**Sheets that contain indium, with calculated electron affinity and band gap**

Quantum ESPRESSO 7.5 was used to calculate the electron affinity and band gap of 15 sheets that contain indium with PBE, and the results were entered in the table.

```
crystal       electron affinity (eV)  band gap (eV)
In2S3                           5.76          1.119
In2Se3                          5.69          0.493
Nb2InBiSe4S4                    5.27          0.420
InSbTe2Se                       5.19          0.572
ScInBiSbTe6                     4.90          0.245
In2NCl                          4.68          0.926
GaInSeS                         4.68          1.290
LiInCl4                         4.62          3.426
InI3                            4.57          1.865
In8TeSe4S3                      4.46          1.483
InCl3                           4.44          3.762
InAgI2                          3.44          2.145
In2ICl                          2.80          2.001
InBr                            2.64          2.413
In2TlI3                         2.64          2.267
```

A larger band gap mostly went together with a smaller electron affinity. An exception was In2S3: its band gap of 1.119 eV was larger than the 0.245 eV of ScInBiSbTe6, yet its electron affinity, 5.76 eV, was larger than that of ScInBiSbTe6, 4.90 eV. LiInCl4 and In2ICl likewise did not follow the tendency: with 3.426 eV against 2.001 eV, LiInCl4 had the larger band gap, while its electron affinity was larger, at 4.62 eV against 2.80 eV for In2ICl. No crystal in the table exceeded InCl3 in band gap, which came to 3.762 eV, and none fell below ScInBiSbTe6, at 0.245 eV. Taken separately, the 4 crystals that contain chlorine averaged 2.529 eV in band gap, while the others averaged 1.301 eV.